For 7 crystals of space group P3m1, the lattice parameter a, density and effective electron mass listed here were obtained from calculations with r2SCAN+D3(BJ), carried out in GPAW. The column of mean atomic mass is derived from the chemical formulae rather than from the calculations.

| crystal | a (Å) | mean atomic mass (u) | density (g/cm³) | electron mass (mₑ) |
|---|---|---|---|---|
| Ga3InSe4 | 3.82 | 80.0 | 5.172 | 0.14 |
| BeCd2Se3 | 4.06 | 78.5 | 5.354 | 0.14 |
| CuI | 4.11 | 95.2 | 5.984 | 0.24 |
| SiSnSe3S | 3.61 | 69.3 | 5.003 | 0.36 |
| Ga4SeS3 | 3.63 | 56.8 | 4.218 | 0.54 |
| Ga2SeS | 3.67 | 62.6 | 4.520 | 0.55 |
| ScAlTe3 | 4.14 | 90.9 | 4.814 | 0.56 |

Averaged over the 3 crystals that contain sulfur, the effective electron mass amounts to 0.48 mₑ. For the others, the average is 0.27 mₑ. Taken as a whole, the table shows a lower density for crystals whose effective electron mass is larger. The tendency does not hold for ScAlTe3 and Ga4SeS3. With an effective electron mass of 0.56 mₑ, ScAlTe3 lies above Ga4SeS3 at 0.54 mₑ, yet the density of ScAlTe3 is higher, with 4.814 g/cm³ against 4.218 g/cm³.